**Computed volumes per atom for a set of crystals that contain antimony**

The following table reports calculated volumes per atom for 12 crystals that contain antimony, obtained with PBE in VASP. The mean atomic mass is included for reference and is fixed by the formula, independent of the calculations.

```
crystal          structure  mean atomic mass (u)  volume per atom (Å³)
KSbF3     cubic perovskite                  43.6                 20.38
Si2Sb                 Fmmm                  59.3                 21.14
Al3Sb2P             P6/mmm                  59.2                 26.12
Sb2Se               P4/mmm                 107.5                 26.82
Sb2S                P4/mmm                  91.9                 27.05
Sb3S2                Pm-3m                  85.9                 28.10
CuSb5                  P-1                 112.1                 28.45
Sb2Se3                Pmmm                  96.1                 30.49
Ge2Sb2Se              C2/m                  93.6                 30.83
In3Sb2               P-3m1                 117.6                 31.76
CsTaSb2           P6_3/mmc                 139.3                 32.11
Ba2BiSb2              Immm                 145.4                 37.76
```

A higher mean atomic mass is, for most of the crystals, accompanied by a larger volume per atom. This trend is not without exceptions. Sb2Se has a higher mean atomic mass than Sb3S2 (107.5 u against 85.9 u), yet its volume per atom is smaller (26.82 Å³ against 28.10 Å³). A further exception concerns CuSb5 and Ge2Sb2Se: CuSb5 has the higher mean atomic mass (112.1 u against 93.6 u), yet its volume per atom of 28.45 Å³ is smaller than the 30.83 Å³ found for Ge2Sb2Se. Values of the volume per atom span the interval between 20.38 Å³, found for KSbF3, and 37.76 Å³, found for Ba2BiSb2.